The table below covers 9 crystals of space group P4/nmm. Its columns give the formation energy, Debye temperature and longitudinal speed of sound. None of these values was measured. They come from MACE-MPA-0 calculations in MACE.

| crystal | formation energy (eV/atom) | elastic Debye temperature (K) | longitudinal speed of sound (km/s) |
|---|---|---|---|
| LaTiAlPbO6 | -2.9184 | 542.35 | 6.64 |
| HfTaN | -0.8121 | 287.06 | 4.42 |
| ZrNbC2 | -0.7230 | 723.61 | 8.67 |
| BaIrGe | -0.5796 | 158.31 | 2.55 |
| WMoSi4 | -0.4384 | 671.20 | 8.12 |
| NaZnP | -0.4215 | 323.68 | 4.74 |
| NbWC | -0.3186 | 464.87 | 6.31 |
| Cu2AuPdSn2 | -0.1784 | 191.52 | 3.40 |
| NiPd | 0.0060 | 366.43 | 5.14 |

The formation energy spans a range from -2.9184 eV/atom for LaTiAlPbO6 to 0.0060 eV/atom for NiPd. The formation energy and the Debye temperature do not follow each other in any clear way in this set.